### Computed formation energy, volume per atom and density of states near the Fermi level of crystals that contain titanium

Calculated formation energy, volume per atom and density of states near the Fermi level of 12 crystals that contain titanium are collected in the table. All values were obtained with r2SCAN in VASP.

| crystal | structure | formation energy (eV/atom) | volume per atom (Å³) | DOS within 0.2 eV of the Fermi level (states/eV per atom) |
|---|---|---|---|---|
| TiMo7 | P2/m | −0.0724 | 15.7 | 0.513 |
| TiTa4Ru5 | P4/mmm | −0.4471 | 15.5 | 0.823 |
| TiAlNiRu | P4mm | −0.7177 | 13.3 | 0.327 |
| Hf3TiAl2C2 | P3m1 | −0.7983 | 15.9 | 0.301 |
| Ti4Al2CN | P-3m1 | −1.0617 | 13.5 | 0.443 |
| TiNb2CN2 | I4/mmm | −1.2369 | 10.6 | 0.332 |
| Ti4AlInN2 | P-6m2 | −1.2612 | 13.7 | 0.471 |
| Ti2N | rutile | −1.4828 | 12.3 | 0.459 |
| Ti4NbC2N3 | R3m | −1.5015 | 10.0 | 0.377 |
| Ti2TaN3 | Cm | −1.5167 | 10.1 | 0.654 |
| HfTi2MoN4 | P4mm | −1.5303 | 10.2 | 0.478 |
| Ti4NbN5 | I4/m | −1.8196 | 9.8 | 0.363 |

Crystals with a larger volume per atom tend to have a higher formation energy as well. Compared with TiTa4Ru5, Hf3TiAl2C2 has a larger volume per atom (15.9 Å³ against 15.5 Å³) but a lower formation energy (−0.7983 eV/atom against −0.4471 eV/atom), contrary to the trend. TiMo7 and Hf3TiAl2C2 have nearly the same volume per atom (15.7 Å³ and 15.9 Å³) but clearly different values of the formation energy (−0.0724 eV/atom and −0.7983 eV/atom).